### Calculated maximum gap near the Fermi level, maximum atomic spin moment and substitution energy of point defects in crystals that contain iodine

The table below lists the maximum gap near the Fermi level, maximum atomic spin moment and substitution energy of 6 point defects in crystals that contain iodine. All values were calculated with r2SCAN in GPAW.

```
crystal   crystal structure                      defect  max. gap near the Fermi level (eV)  max. spin moment of an atom (μB)  substitution energy (eV)
RbKIBr               P4/mmm  Te-doped, cell of 32 atoms                                 3.1                              0.36                     2.681
NaAlI4                 Pnma  Mg-doped, cell of 24 atoms                                 2.4                              0.20                     2.458
Cs2IF                P4/mbm  Te-doped, cell of 32 atoms                                 2.2                              0.34                     2.299
CsBa2PI2              P-6m2   S-doped, cell of 24 atoms                                 1.6                              0.20                     0.963
Cs2ZrI6               Fm-3m  Ta-doped, cell of 36 atoms                                 1.5                              0.73                     3.262
Mg2AlIN2              I-4m2  Co-doped, cell of 30 atoms                                 1.5                              2.41                     2.589
```

Across most of the table, the crystals with a larger maximum atomic spin moment are also the ones with a higher substitution energy. One exception is Te-doped Cs2IF compared with Mg-doped NaAlI4: its maximum atomic spin moment is larger, 0.34 μB against 0.20 μB, but its substitution energy of 2.299 eV is lower than the 2.458 eV of Mg-doped NaAlI4. The highest substitution energy in the table belongs to Ta-doped Cs2ZrI6 (3.262 eV), and the lowest to S-doped CsBa2PI2 (0.963 eV). The defect energies are given for neutral defects, with atoms exchanged with the pure elements.